## Calculated Poisson's ratio and mean nearest-neighbour distance of crystals of four elements

The table below lists the Poisson's ratio and mean nearest-neighbour distance of 19 crystals of four elements, all calculated at the PBEsol level with VASP.

```json
[
  {"crystal": "Mg2ZnC3N6", "structure": "C2/m", "Poisson's ratio": 0.39, "mean nearest-neighbour distance (Å)": 1.4690},
  {"crystal": "Nb2GaInO8", "structure": "P2", "Poisson's ratio": 0.34, "mean nearest-neighbour distance (Å)": 1.9350},
  {"crystal": "Ga2InCuO4", "structure": "P-6m2", "Poisson's ratio": 0.31, "mean nearest-neighbour distance (Å)": 1.9729},
  {"crystal": "MgHf2ZnO6", "structure": "R3", "Poisson's ratio": 0.33, "mean nearest-neighbour distance (Å)": 2.0281},
  {"crystal": "MgZnCd2O4", "structure": "Amm2", "Poisson's ratio": 0.40, "mean nearest-neighbour distance (Å)": 2.0340},
  {"crystal": "ScAlBi2O6", "structure": "R-3", "Poisson's ratio": 0.25, "mean nearest-neighbour distance (Å)": 2.0344},
  {"crystal": "SrGe2PbO6", "structure": "Fm-3m", "Poisson's ratio": 0.23, "mean nearest-neighbour distance (Å)": 2.0714},
  {"crystal": "Li5GaTeN2", "structure": "P4/mmm", "Poisson's ratio": 0.26, "mean nearest-neighbour distance (Å)": 2.0961},
  {"crystal": "CaHf2PbO6", "structure": "P4/mmm", "Poisson's ratio": 0.30, "mean nearest-neighbour distance (Å)": 2.2085},
  {"crystal": "SrHf2PbO6", "structure": "Fm-3m", "Poisson's ratio": 0.27, "mean nearest-neighbour distance (Å)": 2.2208},
  {"crystal": "LiAgPbN2", "structure": "P-4m2", "Poisson's ratio": 0.32, "mean nearest-neighbour distance (Å)": 2.2532},
  {"crystal": "MgZn2CdS4", "structure": "Pm", "Poisson's ratio": 0.34, "mean nearest-neighbour distance (Å)": 2.3609},
  {"crystal": "Y4TeSeO4", "structure": "Cmmm", "Poisson's ratio": 0.31, "mean nearest-neighbour distance (Å)": 2.4371},
  {"crystal": "AlGaSbAs", "structure": "P3m1", "Poisson's ratio": 0.27, "mean nearest-neighbour distance (Å)": 2.5233},
  {"crystal": "Al3GaSb3As", "structure": "Amm2", "Poisson's ratio": 0.27, "mean nearest-neighbour distance (Å)": 2.5725},
  {"crystal": "Sc2GaInSe6", "structure": "R3", "Poisson's ratio": 0.35, "mean nearest-neighbour distance (Å)": 2.6182},
  {"crystal": "Ge4TeSe2S", "structure": "P4/mmm", "Poisson's ratio": 0.27, "mean nearest-neighbour distance (Å)": 2.7208},
  {"crystal": "K4AgAuAs2", "structure": "C2/m", "Poisson's ratio": 0.29, "mean nearest-neighbour distance (Å)": 2.9350},
  {"crystal": "RbPb2AsBr2", "structure": "P-6m2", "Poisson's ratio": 0.31, "mean nearest-neighbour distance (Å)": 3.1600}
]
```

No evident connection between the Poisson's ratio and the mean nearest-neighbour distance emerges from these values.